The rows hold 14 crystals that contain antimony. Their band gaps are calculated values, obtained with HSE06 in VASP. The geometries come from an earlier relaxation with PBEsol. Mean atomic masses follow from the formulas. They are not results of the calculations.

```
crystal                band gap (eV)  mean atomic mass (u)
BiSb (zinc blende)             0.000                165.37
Al4Bi3Sb (I4mm)                0.000                107.08
FeSbI (Pmn2_1)                 0.981                101.50
KMnSb (P4/nmm)                 1.819                 71.93
B3SbN4 (P-43m)                 0.000                 26.28
K2TaSbO6 (Fm-3m)               4.269                 47.69
Li3Sb (Fm-3m)                  1.281                 35.65
ScPb2SbO6 (P4/mmm)             3.386                 67.71
SbBr3 (P6_3)                   2.845                 90.37
ScNiSb (half-Heusler)          0.412                 75.14
GaB3Sb4 (P-43m)                0.253                 73.65
AlIn2SbN2 (P3m1)               0.000                 67.73
BaCa2Sb2 (P-3m1)               1.734                 92.20
Al2InSb2As (Imm2)              1.573                 81.20
```

The mean atomic mass of ScPb2SbO6 is 67.71 u, that of AlIn2SbN2 is 67.73 u, nearly the same. The band gap is 3.386 eV for ScPb2SbO6 but 0.000 eV for AlIn2SbN2. In this table the band gap neither rises nor falls with the mean atomic mass in any clear way.